## Calculated density and lattice parameter a for a set of crystals of the NiAs type

The density and lattice parameter a of 8 crystals of the NiAs type were determined by TPSS calculations in VASP and are presented below. Values of the mean atomic mass follow from the formula of each crystal and are not calculation results.

| crystal | density (g/cm³) | a (Å) | mean atomic mass (u) |
|---|---|---|---|
| AlN | 4.0 | 2.846 | 20.5 |
| NbP | 6.4 | 3.304 | 61.9 |
| ZrC | 6.6 | 3.382 | 51.6 |
| ZrN | 7.2 | 3.190 | 52.6 |
| LiBi | 7.8 | 4.443 | 108.0 |
| NbAs | 7.9 | 3.386 | 83.9 |
| NbN | 8.0 | 2.945 | 53.5 |
| InN | 8.1 | 3.276 | 64.4 |

- Crystals with a larger lattice parameter a tend to have a higher mean atomic mass.
- This tendency is not without exceptions. Although ZrC has the larger lattice parameter a (3.382 Å against 2.945 Å for NbN), its mean atomic mass of 51.6 u is lower than that of NbN, 53.5 u.
- Along NbN 2.945 Å, NbP 3.304 Å, NbAs 3.386 Å, the lattice parameter a grows with each step down the group.